**Formation energy, density and volume per atom in crystals that contain gallium**

Here we compare formation energy, density and volume per atom for 11 crystals that contain gallium. The values come from calculations with PET-OMat-S, run in UPET 0.3.1.

| crystal | formation energy (eV/atom) | density (g/cm³) | volume per atom (Å³) |
|---|---|---|---|
| TiGaNiRu (P4mm) | -0.5283 | 8.418 | 13.68 |
| Lu2Ga8Co (P4/mmm) | -0.4443 | 8.245 | 17.70 |
| GaIn3Sb4 (P-43m) | -0.1098 | 5.365 | 34.86 |
| Al2Ga3InN6 (P31m) | -0.7336 | 5.344 | 11.96 |
| Ga2InAs3 (P6_3mc) | -0.2703 | 5.145 | 25.77 |
| AlGa2In3As6 (P31m) | -0.2764 | 4.987 | 26.65 |
| Ga4In4As3P5 (Cm) | -0.2823 | 4.701 | 24.68 |
| Ga4AsP2N (R3m) | -0.2270 | 4.640 | 19.23 |
| Y2ScGaN4 (P-42m) | -1.2025 | 4.617 | 15.67 |
| Al2GaN3 (P6_3mc) | -1.1442 | 4.169 | 11.00 |
| GaBP2 (P3m1) | -0.1387 | 3.694 | 16.01 |

Knowing the density of a crystal here does not help predict its volume per atom. The density of a crystal follows from two numbers. One is the mean atomic mass in u. The other is the volume per atom in Å³. Their ratio, times 1.6605, is the density in g/cm³.

Of the crystals listed, 3 contain phosphorus. On average their density is 4.345 g/cm³, against 5.786 g/cm³ for the rest. TiGaNiRu has the highest density in the table, at 8.418 g/cm³. GaBP2 has the lowest density, at 3.694 g/cm³.